The density, density of states near the Fermi level and lattice parameter a given here for 6 crystals of space group I4/mcm are results of PBE calculations run in VASP. The mean atomic mass column is derived from the formula, not from the calculations.

```json
[
  {"crystal": "Ta2Ir", "density (g/cm³)": 17.41, "DOS within 0.2 eV of the Fermi level (states/eV per atom)": 0.9, "a (Å)": 6.3342, "mean atomic mass (u)": 185},
  {"crystal": "CuRh2", "density (g/cm³)": 10.74, "DOS within 0.2 eV of the Fermi level (states/eV per atom)": 1.4, "a (Å)": 6.0301, "mean atomic mass (u)": 90},
  {"crystal": "Hf2Al", "density (g/cm³)": 10.42, "DOS within 0.2 eV of the Fermi level (states/eV per atom)": 1.0, "a (Å)": 6.8384, "mean atomic mass (u)": 128},
  {"crystal": "CaOsO3", "density (g/cm³)": 7.67, "DOS within 0.2 eV of the Fermi level (states/eV per atom)": 0.6, "a (Å)": 5.6116, "mean atomic mass (u)": 56},
  {"crystal": "SrNbO3", "density (g/cm³)": 5.69, "DOS within 0.2 eV of the Fermi level (states/eV per atom)": 0.3, "a (Å)": 5.7264, "mean atomic mass (u)": 46},
  {"crystal": "CaOsS3", "density (g/cm³)": 5.65, "DOS within 0.2 eV of the Fermi level (states/eV per atom)": 0.5, "a (Å)": 5.8953, "mean atomic mass (u)": 65}
]
```

In general, the density is higher where the density of states near the Fermi level is higher. An exception appears when CuRh2 is compared with Ta2Ir. With a density of states near the Fermi level of 1.4 states/eV per atom against 0.9 states/eV per atom, CuRh2 has the higher density of states near the Fermi level, while its density (10.74 g/cm³) is lower than that of Ta2Ir (17.41 g/cm³). The values of density of states near the Fermi level span from 1.4 states/eV per atom for CuRh2 down to 0.3 states/eV per atom for SrNbO3.